### Crystals that contain fluorine and their computed volume per atom and density

The values of volume per atom and density below were calculated, not measured. They cover 13 crystals that contain fluorine and were obtained with PET-OMat-S in UPET. The mean atomic mass column is derived from the formula alone.

```
crystal     structure  mean atomic mass (u)  volume per atom (Å³)  density (g/cm³)
Zr2Pb2N3F3       Pmmm                  69.6                  15.4            7.489
Cs2VTlF6        Fm-3m                  63.5                  20.9            5.056
LuF3        ReO3 type                  58.0                  19.2            5.021
BaPdF4         I4/mcm                  53.3                  18.1            4.884
Ba2CrCuF8        Fmmm                  45.2                  17.4            4.312
Mg2ZnCoF8         P-1                  27.1                  11.8            3.822
NaScF4            P-6                  24.0                  11.0            3.611
LiAsF6            R-3                  24.5                  12.7            3.213
KNaNiF4          I4mm                  28.1                  14.5            3.213
Na2LiMnF6       Fm-3m                  22.2                  12.1            3.043
AlF3             R-3c                  21.0                  11.6            3.011
TiOF2          P4/mmm                  25.5                  14.4            2.935
Rb2ClF           Pma2                  56.3                  33.1            2.825
```

For the density, Rb2ClF marks the low end of the table and Zr2Pb2N3F3 the high end. As a tendency, a higher density goes with a higher mean atomic mass. NaScF4 and Rb2ClF go against the tendency. The density is higher for NaScF4, at 3.611 g/cm³ against 2.825 g/cm³. Its mean atomic mass is still lower, at 24.0 u against 56.3 u. The atoms of Rb2ClF are heavier on average than those of NaScF4. Yet Rb2ClF is the less dense of the two. The reason is the volume per atom, 33.1 Å³ for Rb2ClF against 11.0 Å³ for NaScF4.